## Results for single layers that contain selenium: effective electron mass, mean nearest-neighbour distance and effective hole mass

Every value in the table below is a calculated one: GPAW was used with r2SCAN to obtain the effective electron mass, mean nearest-neighbour distance and effective hole mass of 8 single layers that contain selenium.

```
crystal       electron mass (mₑ)  mean nearest-neighbour distance (Å)  hole mass (mₑ)
BiSbTe2Se                  0.115                               2.9830             0.5
Bi2Sb2Te4SeS               0.119                               2.9664             0.5
PbSe                       0.137                               2.7876             0.1
HfSn2Se3S3                 0.352                               2.5893             0.3
WMoSe3S                    0.420                               2.4657             0.5
Hf2SeS3                    0.437                               2.5659             0.2
Mo2TeSe3                   0.564                               2.5591             0.6
PtTeSe                     0.906                               2.5926             0.8
```

Crystals with a larger mean nearest-neighbour distance tend to have a smaller effective electron mass, although the trend is not strict. PtTeSe and WMoSe3S are an example that does not fit. Although the mean nearest-neighbour distance of PtTeSe is larger (2.5926 Å, versus 2.4657 Å for WMoSe3S), its effective electron mass is larger (0.906 mₑ, versus 0.420 mₑ). Of all the crystals in the table, BiSbTe2Se has the largest mean nearest-neighbour distance, at 2.9830 Å, and WMoSe3S the smallest mean nearest-neighbour distance, at 2.4657 Å.